Minimum direct gaps for crystals that contain lithium

GPAW calculations with HSE06@PBE give the minimum direct gaps listed here for 14 crystals that contain lithium. The crystal structures were relaxed beforehand with PBEsol. Unlike the other columns, mean atomic mass needs no calculation beyond the formula.

```json
[
  {"crystal": "Na2LiInF6", "structure": "Fm-3m", "mean atomic mass (u)": 28, "minimum direct gap (eV)": 7.10},
  {"crystal": "Li2AlGaO4", "structure": "Pc", "mean atomic mass (u)": 22, "minimum direct gap (eV)": 5.86},
  {"crystal": "LiI", "structure": "wurtzite", "mean atomic mass (u)": 67, "minimum direct gap (eV)": 5.36},
  {"crystal": "LiIO3", "structure": "P6_3", "mean atomic mass (u)": 36, "minimum direct gap (eV)": 4.96},
  {"crystal": "NaLi2O3", "structure": "Amm2", "mean atomic mass (u)": 14, "minimum direct gap (eV)": 4.78},
  {"crystal": "Na2Li2I2O", "structure": "I4/mmm", "mean atomic mass (u)": 47, "minimum direct gap (eV)": 4.66},
  {"crystal": "Li2HfMoO6", "structure": "R3", "mean atomic mass (u)": 38, "minimum direct gap (eV)": 4.43},
  {"crystal": "Li2Sn2O5", "structure": "Ccc2", "mean atomic mass (u)": 37, "minimum direct gap (eV)": 3.58},
  {"crystal": "Li6Br3N", "structure": "Fm-3m", "mean atomic mass (u)": 30, "minimum direct gap (eV)": 3.55},
  {"crystal": "Ca2LiReO6", "structure": "Fm-3m", "mean atomic mass (u)": 37, "minimum direct gap (eV)": 3.37},
  {"crystal": "NaLiS2", "structure": "P3m1", "mean atomic mass (u)": 24, "minimum direct gap (eV)": 2.26},
  {"crystal": "LiAlS2", "structure": "Pmmm", "mean atomic mass (u)": 25, "minimum direct gap (eV)": 1.53},
  {"crystal": "Li4PCl", "structure": "R-3m", "mean atomic mass (u)": 16, "minimum direct gap (eV)": 1.49},
  {"crystal": "Li5BiO", "structure": "F-43m", "mean atomic mass (u)": 37, "minimum direct gap (eV)": 0.72}
]
```

The minimum direct gap is largest for Na2LiInF6, at 7.10 eV, and smallest for Li5BiO, at 0.72 eV. In this table the mean atomic mass and the minimum direct gap show no clear relation.